**Calculated maximum zone-centre phonon frequency without LO shift and density of crystals that contain sulfur**

For 7 crystals that contain sulfur, the maximum zone-centre phonon frequency without LO shift and density were calculated with PET-OMAD-S using UPET, and the results are collected below.

| crystal | max. phonon at Γ, no LO shift (cm⁻¹) | density (g/cm³) |
|---|---|---|
| In3SbS3 (R3c) | 302.1 | 5.44 |
| TaVS5 (I4mm) | 511.8 | 3.02 |
| SrMoS4 (I4_1/a) | 490.4 | 3.48 |
| HfSiS4 (Cmmm) | 462.7 | 4.81 |
| MgCdHgS3 (P3m1) | 344.1 | 4.97 |
| Mg3CdSe2S2 (P3m1) | 351.1 | 3.41 |
| MgSO4 (Cmcm) | 1243.1 | 3.00 |

In most cases, the higher the maximum zone-centre phonon frequency without LO shift, the lower the density. Compared with Mg3CdSe2S2, SrMoS4 has a higher maximum zone-centre phonon frequency without LO shift (490.4 cm⁻¹ versus 351.1 cm⁻¹) and yet a higher density (3.48 g/cm³ versus 3.41 g/cm³). The highest density in the table belongs to In3SbS3 (5.44 g/cm³), the lowest density to MgSO4 (3.00 g/cm³).